Listed: 15 crystals of space group P4/nmm, with their Drude plasma energy and c-axis product of resistivity and mean free path from PBEsol calculations in the unnamed plane-wave code. The mean atomic mass is not a calculated result. It follows from the formula.

| crystal | mean atomic mass (u) | Drude plasma energy (eV) | c-axis product of resistivity and mean free path (×10⁻¹⁶ Ω m²) |
|---|---|---|---|
| TaNb | 136.93 | 8.401 | 4.262 |
| TiTaN | 80.94 | 3.859 | 23.276 |
| LiAg | 57.41 | 6.319 | 14.266 |
| MgAlSi | 26.46 | 6.978 | 16.768 |
| NiPtGe | 108.80 | 3.471 | 35.680 |
| AlAg | 67.43 | 8.318 | 11.631 |
| ZrTaN | 95.39 | 5.260 | 16.325 |
| HfTiGe | 99.66 | 3.733 | 27.108 |
| CaGaC | 40.60 | 4.137 | 43.330 |
| ScTiSi | 40.30 | 2.804 | 50.389 |
| MgAu | 110.64 | 7.649 | 10.781 |
| NiIrGe | 107.85 | 3.562 | 9.070 |
| NbAlC | 43.97 | 5.799 | 15.672 |
| TiTaSi | 85.63 | 4.154 | 22.323 |
| HfTaN | 124.48 | 5.358 | 31.455 |

In most cases, the crystal with the higher Drude plasma energy has the smaller c-axis product of resistivity and mean free path. MgAlSi and NiIrGe go against this. MgAlSi has the higher Drude plasma energy (6.978 eV against 3.562 eV), yet its c-axis product of resistivity and mean free path is larger: 16.768 ×10⁻¹⁶ Ω m² against 9.070 ×10⁻¹⁶ Ω m². The Drude plasma energy rises step by step along TiTaN 3.859 eV, ZrTaN 5.260 eV, HfTaN 5.358 eV, where one element is replaced by the next in its group. Of the crystals, 4 contain titanium. Their mean Drude plasma energy is 3.638 eV, against 5.932 eV for the others. The Drude plasma energy is highest for TaNb (8.401 eV) and lowest for ScTiSi (2.804 eV).